### On the mean nearest-neighbour distance, density and formation energy of crystals of space group P-6m2 that contain carbon

In this table you will find 9 crystals of space group P-6m2 that contain carbon. I computed their mean nearest-neighbour distance, density and formation energy with SevenNet-0, running SevenNet. The column with the mean atomic mass needs no calculation, since the formula already fixes it.

| crystal | mean nearest-neighbour distance (Å) | density (g/cm³) | mean atomic mass (u) | formation energy (eV/atom) |
|---|---|---|---|---|
| TaW2C3 | 2.219 | 14.74 | 97.4 | -0.1204 |
| HfWC2 | 2.251 | 13.74 | 96.6 | -0.2626 |
| Zr4AlInC2 | 2.514 | 6.08 | 66.3 | -0.7065 |
| Ag4BC3 | 2.024 | 6.85 | 59.8 | 0.5497 |
| RbHgCO3F | 1.844 | 5.44 | 52.2 | -1.4848 |
| TiMo2CN2 | 2.177 | 7.48 | 46.6 | -0.6393 |
| RbCdCO3F | 1.811 | 4.32 | 39.6 | -1.7651 |
| RbSrCO3F | 1.865 | 3.46 | 36.0 | -2.4656 |
| RbZnCO3F | 1.745 | 3.95 | 32.8 | -1.6923 |

Of the crystals in the table, Zr4AlInC2 has the largest mean nearest-neighbour distance (2.514 Å) and RbZnCO3F the smallest (1.745 Å). As a rough rule, the larger the mean nearest-neighbour distance, the higher the mean atomic mass, with some exceptions. Not every pair fits. For Zr4AlInC2 and TaW2C3 the mean nearest-neighbour distance is 2.514 Å and 2.219 Å, the mean atomic mass 66.3 u and 97.4 u, so Zr4AlInC2 has the lower mean atomic mass in spite of its larger mean nearest-neighbour distance.